**Volume per atom, density and effective electron mass of crystals that contain tin**

The volume per atom, density and effective electron mass below are computed values. We got them with WC in SIESTA 5.4.2, for 8 crystals that contain tin. Don't count the mean atomic mass as a result. It comes from the formula alone.

| crystal | structure | volume per atom (Å³) | mean atomic mass (u) | density (g/cm³) | electron mass (mₑ) |
|---|---|---|---|---|---|
| WSnO5 | Pm | 13.54 | 54.6 | 6.702 | 0.47 |
| GeSnO4 | P2/c | 10.80 | 42.6 | 6.545 | 0.16 |
| SrSnO3 | cubic perovskite | 13.64 | 50.9 | 6.191 | 0.16 |
| MgSnN2 | R-3m | 11.55 | 42.8 | 6.148 | 0.15 |
| SiGe2SnO8 | Imm2 | 9.94 | 35.0 | 5.847 | 0.23 |
| Mg2GeSn5O8 | Pm | 15.19 | 52.7 | 5.759 | 0.34 |
| Ge3SnSe8 | C2 | 28.57 | 80.7 | 4.691 | 0.21 |
| WSiSn2O8 | R3m | 27.26 | 48.1 | 2.931 | 0.56 |

The volume per atom runs from 9.94 Å³ for SiGe2SnO8 up to 28.57 Å³ for Ge3SnSe8. Now compare the volume per atom with the mean atomic mass. A larger volume per atom mostly comes with a higher mean atomic mass. The trend isn't perfect. Compare WSiSn2O8 with WSnO5. Volume per atom: 27.26 Å³ and 13.54 Å³. Mean atomic mass: 48.1 u and 54.6 u. So WSiSn2O8 has the larger volume per atom, but its mean atomic mass is lower.